The table below holds calculated values of minimum direct gap and volume per atom for 6 crystals of the CsCl type. All of them come from SCAN runs in VASP 6.6.1.

| crystal | minimum direct gap (eV) | volume per atom (Å³) |
|---|---|---|
| TlBr | 2.2 | 31.5 |
| CsBr | 5.2 | 39.8 |
| LiI | 2.9 | 29.3 |
| TlCl | 2.4 | 27.9 |
| CsI | 4.6 | 48.6 |
| AgBr | 2.1 | 22.4 |

The volume per atom ranges from 22.4 Å³ for AgBr to 48.6 Å³ for CsI. A larger minimum direct gap tends to go with a larger volume per atom. CsBr breaks the pattern relative to CsI. Its minimum direct gap is larger (5.2 eV against 4.6 eV), and still its volume per atom is smaller (39.8 Å³ against 48.6 Å³).